Here we have calculated the density, mean nearest-neighbour distance, longitudinal speed of sound and Debye temperature for 18 crystals of three elements, using EAM as the method and LAMMPS 22 Jul 2025 as the program, and collected the results in a table.

```
crystal            density (g/cm³)  mean nearest-neighbour distance (Å)  longitudinal speed of sound (km/s)  elastic Debye temperature (K)
Co3Cu3Pt2 (P4mm)            13.266                               2.5419                                 4.3                            291
Fe2PdPt5 (I4/mmm)           17.843                               2.6949                                 4.6                            290
CoNi2Pt (P2/m)              13.267                               2.5360                                 4.7                            328
Fe2NiCu (P3m1)               8.320                               2.5306                                 4.7                            322
Co2PdPt (P4/mmm)            13.397                               2.6145                                 4.7                            317
Fe2CoPd (Pmmm)               9.232                               2.5388                                 4.8                            314
Fe7Co4Ni3 (Pm)               8.372                               2.5098                                 4.9                            344
Fe2CoNi (Cmmm)               8.375                               2.5144                                 4.9                            350
Ta2W4Mo (R-3m)              17.292                               2.7323                                 4.9                            346
Al12Ag3Au (Im-3m)            5.234                               2.8605                                 5.0                            294
Fe2CoNi (R-3m)               8.452                               2.5143                                 5.0                            354
Fe2Co5Pd3 (P3m1)             9.636                               2.5338                                 5.0                            343
Fe2Ni5Pd (I4/mmm)            9.076                               2.5479                                 5.0                            382
TaAl10Cu (R-3)               4.331                               2.8211                                 5.1                            306
Co2Ni9Pt (P-3m1)            10.517                               2.4811                                 5.3                            406
Co2Ni3Cu (Cm)                8.850                               2.4903                                 5.4                            419
TiTaMo2 (P2/m)              10.543                               2.7500                                 5.4                            369
Co2Ni2Cu (R-3m)              8.890                               2.4929                                 5.4                            422
```

The longitudinal speed of sound and the Debye temperature generally go up together here: where the longitudinal speed of sound is higher, the Debye temperature is usually higher too. The comparison of TaAl10Cu with Fe7Co4Ni3 goes against the trend. Although TaAl10Cu has the higher longitudinal speed of sound of the two, 5.1 km/s rather than 4.9 km/s, its Debye temperature is lower: 306 K against 344 K. The tendency also fails for Al12Ag3Au compared with CoNi2Pt. Here Al12Ag3Au is the crystal with the higher longitudinal speed of sound (5.0 km/s versus 4.7 km/s), and still its Debye temperature is lower, since it comes to 294 K, whereas CoNi2Pt has 328 K. If we sort the table by Debye temperature, Co2Ni2Cu comes out on top with 422 K, and Fe2PdPt5 sits at the bottom with 290 K. Averaged over the 9 crystals that contain nickel, the Debye temperature is 370 K. For all the other crystals, the average is 319 K.